## Crystals of space group Cm that contain sulfur, computed density of states near the Fermi level, lattice parameter b, mean nearest-neighbour distance and density

Calculated density of states near the Fermi level, lattice parameter b, mean nearest-neighbour distance and density for 6 crystals of space group Cm that contain sulfur follow. Method: PBEsol, program: Quantum ESPRESSO.

```
crystal	DOS within 0.2 eV of the Fermi level (states/eV per atom)	b (Å)	mean nearest-neighbour distance (Å)	density (g/cm³)
Cu5TeS4	0.740	3.6868	2.24	5.28
Ti5Se3S	0.722	3.3955	2.51	5.49
Zr5Se3S	0.649	3.5851	2.69	6.37
RuTeS	0.603	3.7075	2.40	7.26
Nb5Se3S	0.534	3.3687	2.56	7.56
Hf5Se3S	0.457	3.4542	2.67	10.63
```

At the top of the density of states near the Fermi level range is Cu5TeS4 with 0.740 states/eV per atom. At the bottom is Hf5Se3S with 0.457 states/eV per atom. The ranking by density is the ranking by density of states near the Fermi level turned around, without exception. Replacing one element by the next heavier one in its group lowers density of states near the Fermi level each time: Ti5Se3S 0.722 states/eV per atom, Zr5Se3S 0.649 states/eV per atom, Hf5Se3S 0.457 states/eV per atom.